This table reports calculated outward shift of the neighbours and maximum shift of a host atom for 10 silicon vacancies. The calculations were made with r2SCAN in GPAW 26.7.0.

```
crystal      crystal structure                                                      defect  mean outward shift of neighbours (Å)  max. shift of a host atom (Å)
SiO2                  P4_12_12                                Si vacancy, cell of 23 atoms                                  −0.2                           0.57
Si6Ge                     C2/m                  Si vacancy (site 6 of 6), cell of 27 atoms                                   0.3                           0.81
Si5GeSn2                 P-42m  Si vacancy (next to 1 Ge, 1 Si and 2 Sn), cell of 31 atoms                                  −0.2                           0.44
Si3Ge5Sn2                 Imm2                  Si vacancy (site 1 of 2), cell of 29 atoms                                  −0.3                           0.46
Si7C                     P-43m                  Si vacancy (next to 1 C), cell of 31 atoms                                   0.4                           0.40
SiGe5                    P-3m1                                Si vacancy, cell of 35 atoms                                  −0.2                           0.37
Si3Ge2Sn2C3               P3m1                  Si vacancy (site 3 of 3), cell of 29 atoms                                   1.0                           0.98
Si3Ge                       Pm                  Si vacancy (site 9 of 9), cell of 23 atoms                                  −0.1                           0.32
SiGe3                    P-6m2                                Si vacancy, cell of 31 atoms                                  −0.1                           0.30
Si5Ge6Sn                    Pm                  Si vacancy (site 2 of 5), cell of 23 atoms                                  −0.1                           0.45
```

The Si vacancy in Si3Ge2Sn2C3 has the largest outward shift of the neighbours in the table, at 1.0 Å, while the Si vacancy in Si3Ge5Sn2 has the smallest, at −0.3 Å. Across this set, the outward shift of the neighbours gives no reliable indication of the maximum shift of a host atom.